This table holds the mean nearest-neighbour distance, energy above the bulk and minimum direct gap for 15 sheets that contain zirconium. None of it is measured: the numbers were computed with r2SCAN+D3(BJ), using VASP 6.6.1.

```
crystal               form  mean nearest-neighbour distance (Å)  energy above the bulk (J/m²)  minimum direct gap (eV)
ZrHf2TiBr4N4  single layer                                 2.27                         0.251                     1.78
ZrSn2Se3S3    single layer                                 2.60                         0.289                     1.20
ZrSnS4        single layer                                 2.56                         0.302                     1.28
ZrPtSn2Se8        2 layers                                 2.58                         0.314                     0.70
ZrTiP2Cl2     single layer                                 2.48                         0.328                     1.94
Zr2Hf3S10     single layer                                 2.54                         0.331                     1.55
ZrSeS2        single layer                                 2.39                         0.339                     1.25
ZrHfSe2S2         2 layers                                 2.58                         0.348                     0.99
ZrHf2Se6          2 layers                                 2.67                         0.351                     0.92
Zr2Se3S           3 layers                                 2.62                         0.353                     0.83
ZrS2              3 layers                                 2.56                         0.353                     1.99
ZrSe3         single layer                                 2.54                         0.361                     1.02
ZrSeS             5 layers                                 2.61                         0.361                     1.38
ZrHf2TiSe8        2 layers                                 2.61                         0.368                     0.47
Zr2TiSe6          2 layers                                 2.62                         0.380                     0.40
```

The minimum direct gap and the mean nearest-neighbour distance mostly move in opposite directions here, with a few crystals out of step. Take ZrS2 (minimum direct gap 1.99 eV, mean nearest-neighbour distance 2.56 Å) and ZrSeS2 (minimum direct gap 1.25 eV, mean nearest-neighbour distance 2.39 Å). The first has the larger minimum direct gap, but its mean nearest-neighbour distance is larger, which goes against the trend. ZrSeS and ZrSe3 are another exception: ZrSeS has the larger minimum direct gap (1.38 eV against 1.02 eV), yet its mean nearest-neighbour distance is larger (2.61 Å against 2.54 Å).